# Volume per atom and Poisson's ratio for a set of crystals of space group Im-3m

This section collects volume per atom and Poisson's ratio for 11 crystals of space group Im-3m. The values are results of PET-OMAD-S calculations carried out with UPET.

```
crystal    volume per atom (Å³)  Poisson's ratio
V3Rh12Sb                   13.6            0.259
ScAl3Ir4                   14.0            0.274
ReW3O12                    13.6            0.277
Al3Ru4Ge                   13.1            0.288
ScTi3Ru4                   14.5            0.295
Ti4Be3Ru                   13.0            0.316
Sc4CuRu3                   16.0            0.318
Sr3CaPb12                  29.9            0.319
Mg4Ag3Au                   17.5            0.322
Y3ScAg4                    22.1            0.328
YSc3Ag4                    20.3            0.335
```

Of all entries, Ti4Be3Ru shows the smallest volume per atom, 13.0 Å³, and Sr3CaPb12 the largest, 29.9 Å³. There is a general tendency for the Poisson's ratio to be higher in crystals whose volume per atom is larger. Against this trend, ScAl3Ir4 has a larger volume per atom than Ti4Be3Ru (14.0 Å³ versus 13.0 Å³), and still the Poisson's ratio of ScAl3Ir4 is lower: 0.274 against 0.316. The 4 crystals that contain ruthenium have a mean volume per atom of 14.2 Å³, the others one of 18.7 Å³.